Calculated density, Young's modulus and elastic constant C44 for crystals of three elements

Each row is one of 7 crystals of three elements. The columns give the density, Young's modulus and elastic constant C44. These are calculated values (PBE, the unnamed code).

```
crystal            density (g/cm³)  Young's modulus (GPa)  C44 (GPa)
LaSiGe (I-4m2)                 5.7                   66.8         20
Zr3NbO8 (I4/mmm)               6.2                  262.1         63
ZnSnP2 (I-42d)                 4.4                   97.4         51
Si3Ge3Sn2 (P3m1)               4.4                   91.0         32
SnSeS (R3m)                    4.8                   53.5         19
Co6MoSi6 (P6/mmm)              6.8                  341.0        124
In3AsP2 (P3m1)                 4.8                   72.0         25
```

The Young's modulus is highest for Co6MoSi6 (341.0 GPa) and lowest for SnSeS (53.5 GPa). Here Young's modulus and elastic constant C44 follow the same order. Every crystal keeps its place in both lists.